### Table of density of states near the Fermi level and work function for films with (001) faces

The table lists 9 films with (001) faces together with their density of states near the Fermi level and work function, as calculated with optB88-vdW in VASP 6.6.1. The crystal structures were relaxed beforehand with PBEsol.

```
crystal       crystal structure                    film  DOS within 0.2 eV of the Fermi level (states/eV per atom)  work function (eV)
ZrTi4N5(001)               Immm                  15.2 Å                                                        0.5               3.370
NiSeS(001)               P2_1/c                  11.4 Å                                                        0.7               5.120
Co4BP3(001)                   –  11 Å, B at the surface                                                        0.5               5.099
NiGe(001)                  Pnma                   8.6 Å                                                        0.5               4.713
NiSi(001)                  Pnma                   5.5 Å                                                        0.6               4.514
Fe(001)                     bcc                   9.8 Å                                                        1.3               4.268
GeSb(001)             rock salt                  14.3 Å                                                        0.5               4.479
CoP(001)                      –  11 Å, P at the surface                                                        0.4               5.268
WMo2(001)                  Fmmm                  13.3 Å                                                        0.8               4.788
```

The work function and the density of states near the Fermi level don't seem to be connected in any clear way here.